## Crystals of 5 elements, calculated effective electron mass, minimum optical phonon frequency and minimum direct gap

Below are effective electron mass, minimum optical phonon frequency and minimum direct gap of 7 crystals of 5 elements. All values come from PBEsol calculations in VASP.

```
crystal	electron mass (mₑ)	min. optical phonon at Γ (cm⁻¹)	minimum direct gap (eV)
LiCdAgSiSe4 (I-4)	0.16	35.6	1.2
CaLiNbPbO6 (F-43m)	0.30	-217.7	2.1
KBaNbSnO6 (F-43m)	0.37	118.4	3.2
BaNaNbSnO6 (F-43m)	0.38	-52.9	3.4
Na6Se2ClO8F (Fm-3m)	0.56	56.6	3.8
LaYScAlO6 (R3)	1.56	114.2	4.4
KMg2BO3F2 (R32)	0.59	-39.7	4.8
```

LaYScAlO6 has the largest effective electron mass in the table, 1.56 mₑ. The smallest effective electron mass, 0.16 mₑ, belongs to LiCdAgSiSe4. Where the effective electron mass is larger, the minimum direct gap is mostly larger as well. LaYScAlO6 departs from this. Its effective electron mass is larger than that of KMg2BO3F2 (1.56 mₑ against 0.59 mₑ), yet its minimum direct gap is smaller (4.4 eV against 4.8 eV). In the phonon table, a negative frequency stands for an imaginary one. Any structure that has such a frequency is not stable in this form. These results say nothing about whether each crystal can be made, and some of them exist only as calculated structures.